The change in volume per atom, distance to the site's neighbours and gap between filled and empty levels of 9 point defects in crystals that contain potassium were obtained from PBEsol calculations performed with GPAW 26.7.0 and are collected in the table.

| crystal | crystal structure | defect | change in volume (%) | mean distance to neighbours (Å) | gap between filled and empty levels (eV) |
|---|---|---|---|---|---|
| KIF4 | I4/mcm | Te-doped, cell of 24 atoms | -0.7 | 2.05 | 1.00 |
| K4ZnAs2 | R-3m | Cd-doped, cell of 28 atoms | 1.4 | 2.46 | 0.73 |
| K2PtH4 | I4/mmm | Ca-doped, cell of 28 atoms | -4.4 | 2.52 | 0.00 |
| KNaI2 | R-3m | Te-doped, cell of 28 atoms | 0.1 | 3.38 | 0.18 |
| KHS | Pmc2_1 | Se-doped, cell of 24 atoms | 1.4 | 1.49 | 2.92 |
| K5AuAs2 | P6_3/mmc | Se-doped, cell of 32 atoms | 1.1 | 2.57 | 0.00 |
| CsKH2F4 | I422 | Ca-doped, cell of 32 atoms | 1.9 | 2.40 | 0.00 |
| K3Li3AsP | R3m | Te-doped, cell of 32 atoms | 2.4 | 2.65 | 0.00 |
| K2CdSe2O6 | R-3m | Bi-doped, cell of 44 atoms | 2.4 | 2.00 | 0.34 |

Where the gap between filled and empty levels is larger, the distance to the site's neighbours is mostly smaller. A departure from this tendency is seen for Te-doped KNaI2 and Ca-doped K2PtH4. Although the gap between filled and empty levels of Te-doped KNaI2 (0.18 eV) is larger than that of Ca-doped K2PtH4 (0.00 eV), its distance to the site's neighbours is larger, at 3.38 Å against 2.52 Å.